Computed change in volume per atom, distance to the site's neighbours, maximum gap near the Fermi level and substitution energy, silver-doped crystals that contain sulfur

For 10 silver-doped crystals that contain sulfur, the change in volume per atom, distance to the site's neighbours, maximum gap near the Fermi level and substitution energy below were calculated with PBEsol in VASP.

```
crystal     crystal structure                      defect  change in volume (%)  mean distance to neighbours (Å)  max. gap near the Fermi level (eV)  substitution energy (eV)
Zn6TeSeS4                  R3  Ag-doped, cell of 24 atoms                 0.797                           2.5318                               1.375                     1.850
La3BePS4                P-43m  Ag-doped, cell of 36 atoms                 2.071                           2.3928                               1.047                     2.683
ZnCd3SeS3                  Pm  Ag-doped, cell of 32 atoms                 0.754                           2.5231                               0.891                     2.189
Cs2HgS2                  Pbam  Ag-doped, cell of 30 atoms                -0.667                           2.2737                               2.030                     1.315
Zn2BeCd3S6               P3m1  Ag-doped, cell of 36 atoms                -1.011                           2.4405                               1.281                     1.643
MgZn2CdS4                P3m1  Ag-doped, cell of 32 atoms                -0.908                           2.4433                               1.430                     1.713
Cd3HgS4                  Amm2  Ag-doped, cell of 32 atoms                -0.976                           2.4734                               0.527                     0.965
SrPb3Se2S2               R-3m  Ag-doped, cell of 32 atoms                -2.634                           2.9239                               0.621                     4.633
Li3NbS4                 P-43m  Ag-doped, cell of 32 atoms                -0.645                           2.5331                               2.486                     1.661
HfZnCu2S4                 I-4  Ag-doped, cell of 32 atoms                 1.672                           2.4748                               1.293                     0.371
```

Of these, Ag-doped La3BePS4 has the largest change in volume per atom (2.071 %) and Ag-doped SrPb3Se2S2 the smallest change in volume per atom (-2.634 %). Here the change in volume per atom does not follow the maximum gap near the Fermi level in any clear pattern. Ag-doped Zn2BeCd3S6 and Ag-doped HfZnCu2S4 have nearly the same maximum gap near the Fermi level (1.281 eV and 1.293 eV), but their change in volume per atom differs clearly: -1.011 % against 1.672 %. The defects are neutral, and their energies are for atoms exchanged with the pure elements.